Crystals of space group P1: formation energy and band gap

I calculated the formation energy and band gap of 13 crystals of space group P1 with r2SCAN, using GPAW 26.7.0, and collected the results in the table below. The column with the mean atomic mass comes from the formulas, not from the calculations.

\begin{tabular}{lrrr}
\hline
crystal & mean atomic mass (u) & formation energy (eV/atom) & band gap (eV) \\
\hline
Mg3Ti2ZnSi2O12 & 24.1 & -2.91 & 3.9 \\
Mg3ZnSi2Sn2O12 & 31.2 & -2.42 & 3.0 \\
AlIn5WO12 & 51.4 & -2.09 & 2.9 \\
Zn3CdSi2Ge2O12 & 35.1 & -1.89 & 3.2 \\
Zr3HfS8 & 59.1 & -1.77 & 1.0 \\
MgZn2CdO4 & 41.4 & -1.77 & 1.3 \\
TiGe2S2O4 & 35.7 & -1.64 & 2.5 \\
YAlIn2N4 & 50.2 & -0.81 & 1.3 \\
Zn4Si3GeN8 & 33.2 & -0.78 & 3.6 \\
Sr3CaIn2Pd4 & 95.8 & -0.73 & 0.0 \\
Ge2SnS5O & 48.9 & -0.55 & 2.0 \\
HfZn3AlGa2 & 77.3 & -0.18 & 0.0 \\
Si5Ge7P16 & 40.9 & 0.07 & 0.5 \\
\hline
\end{tabular}

- On the whole, a larger band gap goes with a lower formation energy in this table.
- This does not hold for Zn4Si3GeN8 and Zr3HfS8: Zn4Si3GeN8 has the larger band gap of the two, 3.6 eV against 1.0 eV, and still the higher formation energy, −0.78 eV/atom against −1.77 eV/atom.
- The formation energy is highest for Si5Ge7P16, at 0.07 eV/atom, and lowest for Mg3Ti2ZnSi2O12, at −2.91 eV/atom.